The table below lists the change in volume per atom, distance to the site's neighbours and maximum gap near the Fermi level of 9 aluminium-doped crystals, calculated with PBEsol in VASP.

| crystal | crystal structure | defect | change in volume (%) | mean distance to neighbours (Å) | max. gap near the Fermi level (eV) |
|---|---|---|---|---|---|
| GaInO3 | R3c | Al-doped, cell of 40 atoms | -0.872 | 1.9594 | 1.78 |
| Si3Ge3N8 | P31c | Al-doped, cell of 28 atoms | 0.330 | 1.8497 | 3.71 |
| Ga4GeO8 | C2/m | Al-doped, cell of 26 atoms | -1.387 | 1.9293 | 2.44 |
| Zn2Cd2SeS3 | P3m1 | Al-doped, cell of 32 atoms | -0.119 | 2.3849 | 1.06 |
| GeC3O8 | C2 | Al-doped, cell of 24 atoms | 15.475 | 1.7401 | 4.18 |
| Si3GeO8 | Immm | Al-doped, cell of 36 atoms | 1.177 | 1.8718 | 3.75 |
| Cs3ZnBr5 | I4/mcm | Al-doped, cell of 36 atoms | 1.202 | 2.5256 | 2.96 |
| MgZnO2 | P-4m2 | Al-doped, cell of 32 atoms | 0.101 | 1.8029 | 1.80 |
| Pb2TeSe | R-3m | Al-doped, cell of 28 atoms | -2.325 | 2.8135 | 0.66 |

The largest change in volume per atom in the table belongs to Al-doped GeC3O8 (15.475 %), whereas the smallest change in volume per atom is found for Al-doped Pb2TeSe (-2.325 %). In general, the change in volume per atom is larger where the maximum gap near the Fermi level is larger. A counterexample is provided by Al-doped Ga4GeO8 and Al-doped Zn2Cd2SeS3. The former has the larger maximum gap near the Fermi level, 2.44 eV as opposed to 1.06 eV, but the smaller change in volume per atom, -1.387 % as opposed to -0.119 %.